**Crystals of space group P3m1, calculated volume per atom and density**

The table below lists the volume per atom and density of 10 crystals of space group P3m1, as calculated with SevenNet-l3i5+D3(BJ) in SevenNet. Unlike the other columns, the mean atomic mass was not calculated but derived from the formula.

```
crystal	mean atomic mass (u)	volume per atom (Å³)	density (g/cm³)
TiSi3O8	22	18.88	1.907
ZrSi3O8	25	20.15	2.084
HfSi3O8	33	19.90	2.717
Ga4TeSe2S	75	25.44	4.867
Ga4Te2SeS	81	27.06	4.949
Ga3InSe4	80	25.70	5.168
Ga6In2Te3Se5	89	28.07	5.270
In4Te2SeS	103	31.94	5.364
PtSnSe2S2	89	20.90	7.096
LuScO3	54	11.73	7.585
```

- Crystals with a larger volume per atom mostly have a higher mean atomic mass as well.
- This does not hold for ZrSi3O8 and LuScO3. The volume per atom of ZrSi3O8 is larger (20.15 Å³ against 11.73 Å³), but its mean atomic mass is lower (25 u against 54 u).
- The tendency is also not followed by Ga3InSe4 and PtSnSe2S2. For Ga3InSe4, the volume per atom (25.70 Å³) is larger than for PtSnSe2S2 (20.90 Å³), but the mean atomic mass (80 u) is lower than for PtSnSe2S2 (89 u).
- In this set, the volume per atom is largest for In4Te2SeS and smallest for LuScO3, with values of 31.94 Å³ and 11.73 Å³.